**Crystals that contain bromine: band gaps**

We consider 11 crystals that contain bromine. Their band gaps were calculated with PySCF 2.15.1 at the HSE06 level and are listed below. Before the present calculations, all structures were relaxed with r2SCAN. Unlike the other columns, the mean atomic mass is not calculated but taken from the formula.

| crystal | band gap (eV) | mean atomic mass (u) |
|---|---|---|
| CaBrCl (half-Heusler) | 5.65 | 51.8 |
| CsCaBr3 (cubic perovskite) | 5.59 | 82.5 |
| CsBrO3 (R3m) | 5.51 | 52.2 |
| KBr (rock salt) | 5.46 | 59.5 |
| RbBr (rock salt) | 5.43 | 82.7 |
| LiBrO3 (R3m) | 5.34 | 27.0 |
| CaBr2 (fluorite) | 5.05 | 66.6 |
| Ag3SBr (R3) | 1.34 | 87.1 |
| CsGeBr3 (cubic perovskite) | 1.33 | 89.1 |
| Ag3SBr (R32) | 1.14 | 87.1 |
| CsHgBr3 (cubic perovskite) | 0.00 | 114.6 |

A tendency can be seen in the table: a higher mean atomic mass mostly comes with a smaller band gap. Not every pair follows this pattern. For CsCaBr3 the mean atomic mass is 82.5 u and for LiBrO3 it is 27.0 u, so CsCaBr3 has the higher mean atomic mass, yet the band gap of CsCaBr3, 5.59 eV, is larger than the 5.34 eV of LiBrO3. Another case that does not follow the tendency concerns RbBr and CaBr2. RbBr has the higher mean atomic mass of the two (82.7 u compared with 66.6 u), whereas its band gap is larger, at 5.43 eV compared with 5.05 eV for CaBr2.